Films with (001) faces: electron affinity, surface energy, minimum direct gap and ionisation energy

Each of the 6 films with (001) faces in the table was calculated with PBEsol in Quantum ESPRESSO, and the table gives the resulting electron affinity, surface energy, minimum direct gap and ionisation energy.

```
crystal	crystal structure	film	electron affinity (eV)	surface energy (J/m²)	minimum direct gap (eV)	ionisation energy (eV)
Sc3Al2N5(001)	Immm	7.6 Å	2.89	2.89	0.28	3.17
PtP2(001)	Pa-3	5.7 Å	4.93	1.43	0.50	5.43
YNbO4(001)	P2/c	5.3 Å	3.16	0.95	4.11	7.27
ScInO3(001)	C2/m	19.7 Å	3.66	0.82	2.91	6.48
PbI2(001)	rutile	11.8 Å	4.01	0.19	1.95	5.86
TaAgS3(001)	Pnma	12.3 Å	5.30	0.18	0.39	5.69
```

In electron affinity, the table spans from Sc3Al2N5(001), at 2.89 eV, up to TaAgS3(001), at 5.30 eV. As a rule, though not without exceptions, the electron affinity is smaller for crystals whose surface energy is higher. A departure from this pattern is seen for PtP2(001) and ScInO3(001). Their surface energies are 1.43 J/m² and 0.82 J/m², so PtP2(001) has the higher surface energy, but the electron affinities are 4.93 eV and 3.66 eV, so the electron affinity of PtP2(001) is larger.